### Computed mean nearest-neighbour distances for a set of crystals that contain tellurium

Calculations with PBEsol in VASP 6.6.1 gave the mean nearest-neighbour distances of 13 crystals that contain tellurium, which the table reports. The calculations do not determine the mean atomic mass, which the formula gives.

\begin{tabular}{lrrr}
\hline
crystal & structure & mean atomic mass (u) & mean nearest-neighbour distance (Å) \\
\hline
CdPb3Te2Se2 & R-3m & 143.4 & 3.03 \\
CdHgTeSe & Pm & 129.9 & 2.69 \\
Rb2PtTe2 & Immm & 124.2 & 3.03 \\
Te8S & C2 & 117.0 & 2.77 \\
Cd3TeSe2 & Cm & 103.8 & 2.66 \\
Cd6Te3SeS2 & P31m & 100.0 & 2.62 \\
Zn5HgTe4Se2 & P3m1 & 99.7 & 2.55 \\
TeSe2 & C2 & 95.2 & 2.56 \\
Ge3SnTe2Se2 & Cm & 93.7 & 2.76 \\
La4Te2SO3 & C222 & 89.1 & 2.62 \\
PdTeS & Pca2\_1 & 88.7 & 2.40 \\
Sc3Te3N & P-62m & 76.0 & 2.42 \\
Mg2TeS & Pmn2\_1 & 52.1 & 2.53 \\
\hline
\end{tabular}

As a tendency, the crystals with the higher mean atomic masses also have the larger mean nearest-neighbour distances. The tendency does not hold for Cd6Te3SeS2 compared with Ge3SnTe2Se2. Although the mean atomic mass of Cd6Te3SeS2 is higher, at 100.0 u against 93.7 u, its mean nearest-neighbour distance of 2.62 Å is smaller than the 2.76 Å of Ge3SnTe2Se2. Zn5HgTe4Se2 and La4Te2SO3 form another exception. Of the two, Zn5HgTe4Se2 has the higher mean atomic mass, 99.7 u against 89.1 u, but its mean nearest-neighbour distance of 2.55 Å is smaller than the 2.62 Å of La4Te2SO3.